### Crystals that contain aluminium, calculated minimum direct gap, effective hole mass, formation energy and effective electron mass

The following table contains calculated minimum direct gap, effective hole mass, formation energy and effective electron mass for 7 crystals that contain aluminium. The calculations used PBEsol as implemented in VASP.

| crystal | minimum direct gap (eV) | hole mass (mₑ) | formation energy (eV/atom) | electron mass (mₑ) |
|---|---|---|---|---|
| LiAlTe2 (R3m) | 0.4 | 0.46 | −0.560 | 0.138 |
| AlGa4In2N7 (Imm2) | 0.8 | 0.37 | −0.537 | 0.127 |
| AlGaIn3P5 (Cm) | 1.1 | 0.19 | −0.306 | 0.097 |
| ScAl2In2N5 (I-4m2) | 1.2 | 0.86 | −0.875 | 0.206 |
| Y3AlInN5 (R3m) | 1.4 | 0.63 | −1.266 | 0.387 |
| AlBiO3 (P-3m1) | 1.5 | 1.36 | −1.743 | 0.370 |
| YAlGa2N4 (C2/m) | 1.9 | 0.60 | −0.803 | 0.342 |

In general, the formation energy is lower where the effective hole mass is larger. Although ScAl2In2N5 has a larger effective hole mass than Y3AlInN5 (0.86 mₑ and 0.63 mₑ), its formation energy of −0.875 eV/atom is higher than the −1.266 eV/atom of Y3AlInN5. It cannot be inferred from these calculations that all of the crystals are obtainable in practice, and some have so far been proposed only theoretically.